## Films that contain cadmium: electron affinity, ionisation energy and minimum direct gap

The electron affinity, ionisation energy and minimum direct gap of 15 films that contain cadmium were calculated with HSE06. The program was VASP 6.6.1. The results are in the table. All structures were first relaxed. This was done with PBEsol.

<table>
<tr><th>crystal</th><th>crystal structure</th><th>film</th><th>electron affinity (eV)</th><th>ionisation energy (eV)</th><th>minimum direct gap (eV)</th></tr>
<tr><td>CdO(110)</td><td>rock salt</td><td>6.7 Å</td><td>5.076</td><td>5.73</td><td>0.65</td></tr>
<tr><td>CdHg2Te3(010)</td><td>–</td><td>14 Å, Te at the surface</td><td>4.195</td><td>5.46</td><td>1.27</td></tr>
<tr><td>CdHgTeS(11-20)</td><td>R3m</td><td>8.7 Å</td><td>4.166</td><td>5.87</td><td>1.70</td></tr>
<tr><td>HgCdTe2(11-20)</td><td>P3m1</td><td>9.2 Å</td><td>3.792</td><td>5.67</td><td>1.88</td></tr>
<tr><td>Cd3Te2Se(100)</td><td>I-4m2</td><td>6.7 Å</td><td>3.588</td><td>5.77</td><td>2.19</td></tr>
<tr><td>CdSe(10-10)</td><td>wurtzite</td><td>7.5 Å</td><td>3.987</td><td>6.22</td><td>2.23</td></tr>
<tr><td>CdHgS2(11-20)</td><td>–</td><td>8 Å, S at the surface</td><td>4.190</td><td>6.51</td><td>2.32</td></tr>
<tr><td>Cd2TeS(11-20)</td><td>P3m1</td><td>8.7 Å</td><td>3.641</td><td>6.07</td><td>2.43</td></tr>
<tr><td>CaCdAsBr(11-20)</td><td>P-6m2</td><td>4.8 Å</td><td>2.576</td><td>5.32</td><td>2.74</td></tr>
<tr><td>Cd3TeSeS(11-20)</td><td>P3m1</td><td>4.3 Å</td><td>3.289</td><td>6.18</td><td>2.89</td></tr>
<tr><td>Cd2AsBr(11-20)</td><td>P3m1</td><td>4.4 Å</td><td>3.282</td><td>5.96</td><td>3.00</td></tr>
<tr><td>Zn2CdTe2Se(11-20)</td><td>P3m1</td><td>4.3 Å</td><td>2.910</td><td>6.05</td><td>3.14</td></tr>
<tr><td>MgCdSeS(11-20)</td><td>R3m</td><td>6.2 Å</td><td>3.375</td><td>6.60</td><td>3.23</td></tr>
<tr><td>ZnCdSe2(010)</td><td>Cm</td><td>4.1 Å</td><td>3.174</td><td>6.54</td><td>3.36</td></tr>
<tr><td>MgCdSe2(11-20)</td><td>R3m</td><td>4.3 Å</td><td>3.305</td><td>6.69</td><td>3.38</td></tr>
</table>

There is a trend. A larger minimum direct gap tends to go with a smaller electron affinity. The trend fails for MgCdSe2(11-20) and CaCdAsBr(11-20). Their minimum direct gap values are 3.38 eV and 2.74 eV. Their electron affinity values are 3.305 eV and 2.576 eV. The electron affinity of MgCdSe2(11-20) is larger, although its minimum direct gap is larger.

Of all the crystals, MgCdSe2(11-20) has the largest minimum direct gap. It is 3.38 eV. At the other end stands CdO(110), with 0.65 eV. Take the 7 crystals that contain selenium. Their minimum direct gap is 2.92 eV on average. The remaining crystals average 2.00 eV.